**Calculated minimum direct gaps for crystals of space group Cm**

We calculated the minimum direct gaps of 11 crystals of space group Cm with B3LYP, using VASP, and list them in the table. Before these calculations, the structures were relaxed with PBEsol, which is not the method used for the values themselves. Only the mean atomic mass is not a calculated result. It is obtained from the formula.

```
crystal,mean atomic mass (u),minimum direct gap (eV)
Y2ScAlGaN5,38.95,3.0
Al3Ga2InSb6,88.81,1.4
Al3InN4,31.47,4.0
Sc2AlGaO6,28.26,4.9
YSc2In3N6,50.61,3.0
ScAl3N4,22.74,5.7
NbVO5,31.98,3.6
GaAl3N4,25.84,5.4
YSc2Ga3N6,39.34,3.1
YAl3N4,28.23,4.8
Zn5Se2S3,58.10,3.0
```

Among these crystals, Al3Ga2InSb6 has the smallest minimum direct gap, 1.4 eV, and ScAl3N4 the largest, 5.7 eV. On the whole, the mean atomic mass is lower where the minimum direct gap is larger, although the rule is not strict. Sc2AlGaO6 and YAl3N4 provide a counterexample. The minimum direct gap of Sc2AlGaO6 is larger (4.9 eV against 4.8 eV), but the mean atomic mass of Sc2AlGaO6 is higher (28.26 u against 28.23 u). If we separate the 3 crystals that contain indium from the rest, their mean minimum direct gap is 2.8 eV, compared with 4.2 eV for the rest.